### Calculated Young's modulus and transverse speed of sound of crystals that contain phosphorus

In this table you will find 13 crystals that contain phosphorus. I computed their Young's modulus and transverse speed of sound with PBE, running the unnamed code.

```
crystal      structure  Young's modulus (GPa)  transverse speed of sound (km/s)
In2SbP            R-3m                     55                              1.80
Cd2Sn2As3P          C2                     62                              2.14
GaIn2Sb2P         P3m1                     62                              2.17
In3As2P          I-4m2                     69                              2.29
Sn2AsP          P4/mmm                     91                              2.41
Sn4AsP3          Pm-3m                     94                              2.49
In2PN            P-4m2                     94                              2.56
AlIn2AsP2         P3m1                     83                              2.76
ZnCdP4            F222                     77                              2.77
AlGa3SbAs2P         Cm                     95                              2.90
Ga5As2P3           R3m                    115                              3.23
AlGaPN          P222_1                    162                              4.12
ScP          rock salt                    157                              4.35
```

At one end of the range in transverse speed of sound stands ScP with 4.35 km/s, at the other In2SbP with 1.80 km/s. If I compare two crystals from the table, the one with the higher transverse speed of sound more often than not has the higher Young's modulus. Not every pair fits. For ZnCdP4 and Sn4AsP3 the transverse speed of sound is 2.77 km/s and 2.49 km/s, the Young's modulus 77 GPa and 94 GPa, so ZnCdP4 has the lower Young's modulus in spite of its higher transverse speed of sound. Splitting the table into the 5 crystals that contain indium and the rest, I find mean values of transverse speed of sound of 2.32 km/s and 3.05 km/s.